**Crystals that contain aluminium, Fermi velocity and density of states near the Fermi level**

The Fermi velocity and density of states near the Fermi level in this table come from vdW-DF-C09 calculations in SIESTA 5.4.2 and cover 13 crystals that contain aluminium. Structure relaxation was done earlier with PBEsol, and I kept those structures here. The mean atomic mass is not a calculated result. It follows from the formula.

```
crystal,mean Fermi velocity (×10⁵ m/s),mean atomic mass (u),DOS within 0.2 eV of the Fermi level (states/eV per atom)
AlRu3 (Fm-3m),2.1,83,0.99
Al2CoW (P4/mmm),4.1,74,0.53
LiAlCuAu (F-43m),12.0,74,0.26
Al2CoAg (P4/mmm),5.0,55,0.45
AlCu3 (Fm-3m),11.9,54,0.26
Al2CoRu (P4/mmm),4.0,53,0.55
AlCoCu2 (P4mm),3.5,53,0.53
Al2CoNi (P4/mmm),3.8,43,0.55
NbAlPC (P3m1),5.3,41,0.35
NbAlCO (P3m1),3.8,37,0.20
NbAlCN (P3m1),2.3,36,0.63
Al3Co (P4/mmm),5.8,35,0.45
AlPN2 (P-4m2),8.2,21,0.24
```

Sorting by density of states near the Fermi level puts the crystals roughly, but not exactly, in order of falling Fermi velocity. Al3Co does not fit the trend. Compared with NbAlCO, its density of states near the Fermi level is higher (0.45 states/eV per atom against 0.20 states/eV per atom), while its Fermi velocity is higher (5.8 ×10⁵ m/s against 3.8 ×10⁵ m/s). The 3 crystals that contain copper have a mean Fermi velocity of 9.1 ×10⁵ m/s. The others average 4.4 ×10⁵ m/s. The highest Fermi velocity in the table belongs to LiAlCuAu (12.0 ×10⁵ m/s), the lowest to AlRu3 (2.1 ×10⁵ m/s).